**A table of mean nearest-neighbour distance and degree of spin polarisation near the Fermi level for crystals that contain ruthenium**

Below you will find 14 crystals that contain ruthenium, together with their mean nearest-neighbour distance and degree of spin polarisation near the Fermi level. These numbers were calculated using GPAW and PBE.

| crystal | structure | mean nearest-neighbour distance (Å) | degree of spin polarisation (%) |
|---|---|---|---|
| RuSnPb2O6 | I4/m | 2.140 | 95.00 |
| Sr2RuSnO6 | Fm-3m | 2.171 | 93.76 |
| TaRuGePbO6 | F-43m | 2.160 | 67.55 |
| CoRuH3 | Cmcm | 1.688 | 62.32 |
| TiAl2Ru | Heusler | 2.676 | 61.74 |
| Mn3Fe2RuAs3 | Amm2 | 2.441 | 43.31 |
| Co2PdRuGe2 | P-6m2 | 2.481 | 41.28 |
| CoRuSiGe | P4mm | 2.500 | 16.03 |
| AlRu3 | Fm-3m | 2.633 | 9.49 |
| NiRu | P3m1 | 2.565 | 9.46 |
| RhRu | CsCl type | 2.656 | 8.45 |
| CoRu | P2/m | 2.542 | 7.45 |
| Ru6GePb | P-6m2 | 2.722 | 6.37 |
| Fe2PdRu | P4/mmm | 2.622 | 1.67 |

Of the crystals in the table, Ru6GePb has the largest mean nearest-neighbour distance, at 2.722 Å, and CoRuH3 has the smallest, at 1.688 Å. There is a tendency here: the larger the mean nearest-neighbour distance, the lower the degree of spin polarisation near the Fermi level. It does not hold for every pair. Compare TiAl2Ru with CoRu. Although TiAl2Ru has the larger mean nearest-neighbour distance of the two (2.676 Å and 2.542 Å), its degree of spin polarisation near the Fermi level of 61.74 % is higher than the 7.45 % of CoRu. Compare TiAl2Ru with RhRu. Their mean nearest-neighbour distance is almost identical, at 2.676 Å and 2.656 Å, yet the degree of spin polarisation near the Fermi level is 61.74 % for TiAl2Ru and 8.45 % for RhRu.